Volume per atom and band gap of selected crystals of space group C2/c that contain oxygen

Calculation setup: PBEsol, code VASP 6.6.1. The table gives volume per atom and band gap for 17 crystals of space group C2/c that contain oxygen. Mean atomic mass comes from the formula alone, not from the calculations.

| crystal | mean atomic mass (u) | volume per atom (Å³) | band gap (eV) |
|---|---|---|---|
| YScSi2O7 | 27.5 | 12.3 | 4.50 |
| LiInSi2O6 | 27.4 | 11.3 | 3.77 |
| Ga2O3 | 37.5 | 13.0 | 2.48 |
| Al4CdO7 | 27.7 | 12.2 | 3.20 |
| CdP2O6 | 30.0 | 13.0 | 4.11 |
| LiAlSi2O6 | 18.6 | 9.8 | 5.45 |
| InCuO | 64.8 | 17.8 | 0.00 |
| Au2GeO2 | 99.7 | 15.6 | 0.79 |
| ZnP2O6 | 24.8 | 11.4 | 4.78 |
| NaLiV2O6 | 22.8 | 13.5 | 3.11 |
| Y2GeO5 | 41.3 | 13.9 | 4.12 |
| LiInW2O8 | 51.5 | 11.5 | 3.08 |
| TiSi2O6 | 22.2 | 11.7 | 3.46 |
| RbTiAgO3 | 48.2 | 16.1 | 1.79 |
| Ba2CdO3 | 72.5 | 18.8 | 2.10 |
| Ag2GeO2 | 64.1 | 15.0 | 1.15 |
| TiO2 | 26.6 | 16.4 | 3.54 |

There is an inverse tendency between mean atomic mass and band gap. Where the mean atomic mass is higher, the band gap is mostly smaller. Y2GeO5 and NaLiV2O6 do not fit the tendency. The mean atomic mass of Y2GeO5 is higher (41.3 u against 22.8 u), while its band gap is larger (4.12 eV against 3.11 eV). Another case of this kind concerns YScSi2O7 and TiSi2O6. Of the two, YScSi2O7 has the higher mean atomic mass, 27.5 u as opposed to 22.2 u, whereas its band gap is larger: 4.50 eV against 3.46 eV for TiSi2O6. For the 4 entries that contain silicon, the average band gap comes to 4.29 eV, and for the remainder to 2.63 eV. Of all entries, LiAlSi2O6 has the largest band gap, at 5.45 eV. InCuO has the smallest, at 0.00 eV.